For 9 crystals of three elements we calculated the mean nearest-neighbour distance and density with r2SCAN+rVV10, using VASP 6.6.1, and collected the results in the table below. The column with the mean atomic mass was not calculated. It is simply worked out from the chemical formula.

```
crystal	structure	mean nearest-neighbour distance (Å)	density (g/cm³)	mean atomic mass (u)
TaSbO5	I4mm	1.89	4.951	54.7
Cu2ClF	P4/mmm	2.24	5.549	45.4
ZnAgN	half-Heusler	2.34	7.834	62.4
ReMo3Se8	Pmm2	2.52	7.420	92.2
TlSb2P3	P-6m2	2.55	5.402	90.1
W2Te3Se	P3m1	2.67	9.387	138.2
AlGaBi2	P-4m2	2.75	6.665	128.7
TaMoTe4	P2/m	2.76	8.121	131.2
KIn9Ni2	P6/mmm	2.80	6.978	99.2
```

- The largest mean nearest-neighbour distance here is that of KIn9Ni2, 2.80 Å, and the smallest is that of TaSbO5, 1.89 Å.
- As a rule, the mean nearest-neighbour distance is larger where the mean atomic mass is higher. This is a tendency, not a strict law.
- Compare W2Te3Se with KIn9Ni2. Although W2Te3Se has the higher mean atomic mass (138.2 u, against 99.2 u), its mean nearest-neighbour distance of 2.67 Å is smaller than the 2.80 Å of KIn9Ni2.